The table below lists the static permittivity, density and refractive index of 13 crystals of space group P2_1/m that contain oxygen. I calculated all values with PBE in VASP.

<table>
<tr><th>crystal</th><th>static relative permittivity</th><th>density (g/cm³)</th><th>long-wavelength refractive index</th></tr>
<tr><td>Li4H3ClO3</td><td>5</td><td>1.51</td><td>1.5</td></tr>
<tr><td>Li4H3BrO3</td><td>5</td><td>1.94</td><td>1.6</td></tr>
<tr><td>Li4H3IO3</td><td>5</td><td>2.25</td><td>1.6</td></tr>
<tr><td>BaCNClO</td><td>8</td><td>3.57</td><td>1.7</td></tr>
<tr><td>SrSO3</td><td>10</td><td>3.77</td><td>1.8</td></tr>
<tr><td>MgGeO2</td><td>11</td><td>3.80</td><td>2.1</td></tr>
<tr><td>MgSnO2</td><td>10</td><td>4.28</td><td>2.2</td></tr>
<tr><td>LaScO3</td><td>17</td><td>4.74</td><td>2.0</td></tr>
<tr><td>LaBO3</td><td>19</td><td>5.01</td><td>1.9</td></tr>
<tr><td>LaYO3</td><td>23</td><td>6.04</td><td>2.1</td></tr>
<tr><td>PbSO3</td><td>45</td><td>6.18</td><td>2.1</td></tr>
<tr><td>HfSiO4</td><td>13</td><td>6.83</td><td>2.0</td></tr>
<tr><td>HfSnO4</td><td>20</td><td>8.34</td><td>2.2</td></tr>
</table>

No crystal in the table has a density above that of HfSnO4 (8.34 g/cm³) or below that of Li4H3ClO3 (1.51 g/cm³). On the whole, static permittivity rises with density in this table, though not in every case.

Among the exceptions I count HfSiO4 and LaBO3. Here the crystal with the higher density, HfSiO4 (6.83 g/cm³ against 5.01 g/cm³), has the lower static permittivity (13 against 19). Take the series Li4H3ClO3 1.51 g/cm³, Li4H3BrO3 1.94 g/cm³, Li4H3IO3 2.25 g/cm³. One element goes down its group step by step, and each step raises the density. A mean density of 1.90 g/cm³ holds for the 3 crystals that contain hydrogen, and one of 5.26 g/cm³ for all others.